For 8 crystals that contain strontium, volume per atom and density were calculated with PET-OMat-S using UPET. The results are given below. Calculations of this kind do not show whether all of these crystals can be made. Some of them exist only on paper.

| crystal | volume per atom (Å³) | density (g/cm³) |
|---|---|---|
| BaSr2Hf4PbO12 (I4/mmm) | 14.375 | 8.235 |
| SrCu5 (P6/mmm) | 16.078 | 6.977 |
| SrZr2PbO6 (P4/mmm) | 14.610 | 6.516 |
| BaSrZr2O6 (Amm2) | 14.871 | 5.621 |
| SrPd2O6 (P-31m) | 14.296 | 5.117 |
| SrTi2PbS6 (P4/mmm) | 21.817 | 4.437 |
| BaSr2Cl6 (P-6) | 27.452 | 3.530 |
| SrCaN (P2/c) | 28.642 | 2.739 |

The largest value of density is found for BaSr2Hf4PbO12, the smallest for SrCaN. The two values are 8.235 g/cm³ and 2.739 g/cm³. A higher density is mostly accompanied by a smaller volume per atom. Compare SrCu5 (density 6.977 g/cm³, volume per atom 16.078 Å³) with SrPd2O6 (density 5.117 g/cm³, volume per atom 14.296 Å³). Here the crystal with the higher density has the larger volume per atom. The mean atomic mass is 68 u for SrCu5 and 44 u for SrPd2O6. This difference accounts for the higher density of SrCu5, despite its larger volume per atom, because density equals mean atomic mass over volume per atom. For the subset of 4 crystals that contain oxygen, the average density is 6.372 g/cm³. The complementary subset averages 4.421 g/cm³.